The table below lists the calculated density, band gap and formation energy of 13 crystals of space group C2. All values were obtained with PBEsol in GPAW.

```
crystal,density (g/cm³),band gap (eV),formation energy (eV/atom)
LuSbAs,8.970,0.0,-0.753
Ta3Si5Ge,9.549,0.0,-0.525
TiTaSi2Ge2,7.997,0.0,-0.499
Ba4Si5Ge3,4.869,0.0,-0.446
Mo3Si4Ge2,7.299,0.0,-0.429
Al2GaIn4As7,5.108,0.3,-0.276
GaInAu4,14.791,0.0,-0.163
Zn4SiSn3As8,5.363,0.0,-0.123
In4CuAuSn4,8.408,0.0,-0.079
AlCuSb2P2,5.266,0.0,-0.024
Zn2SnPbSb2As2,6.199,0.0,0.000
Si3Ge5Sn2,4.756,0.4,0.040
Si8Ge7C,3.943,0.3,0.083
```

In general, the density is lower where the band gap is larger, although the trend is not strict. The trend does not hold for Al2GaIn4As7 and Ba4Si5Ge3. Although the band gap of Al2GaIn4As7, 0.3 eV, is larger than that of Ba4Si5Ge3, 0.0 eV, its density is higher, at 5.108 g/cm³ against 4.869 g/cm³.

Among these crystals, GaInAu4 has the highest density at 14.791 g/cm³, while Si8Ge7C has the lowest at 3.943 g/cm³. For the 3 crystals that contain indium, the mean density comes to 9.436 g/cm³, against 6.421 g/cm³ for all others.